The table below lists the lattice parameter a, density, formation energy and band gap of 8 crystals of space group P-31m that contain sulfur, as calculated with rev-vdW-DF2 in VASP.

| crystal | a (Å) | density (g/cm³) | formation energy (eV/atom) | band gap (eV) |
|---|---|---|---|---|
| TiV2S6 | 5.6127 | 3.6 | -1.16 | 0.00 |
| Ti2SnS6 | 6.0887 | 3.7 | -1.08 | 0.00 |
| TiSn2S6 | 6.2834 | 4.0 | -0.75 | 0.00 |
| TiMo2S6 | 5.6178 | 4.5 | -0.99 | 0.00 |
| Zr2PtS6 | 6.1429 | 4.9 | -1.21 | 1.13 |
| Hf2TiS6 | 6.1398 | 5.3 | -1.63 | 0.44 |
| ZrPt2S6 | 6.0549 | 5.9 | -0.80 | 0.91 |
| TiPt2S6 | 6.0298 | 6.0 | -0.73 | 0.60 |

In general, crystals with a higher density also have a larger band gap, although the relation is not strict. The tendency is not followed by TiPt2S6 and Zr2PtS6. Here TiPt2S6 has the higher density, 6.0 g/cm³ compared with 4.9 g/cm³, while its band gap of 0.60 eV is smaller than the value of 1.13 eV for Zr2PtS6. For the 3 crystals in the table that contain platinum, the mean band gap amounts to 0.88 eV. The remaining crystals average 0.09 eV.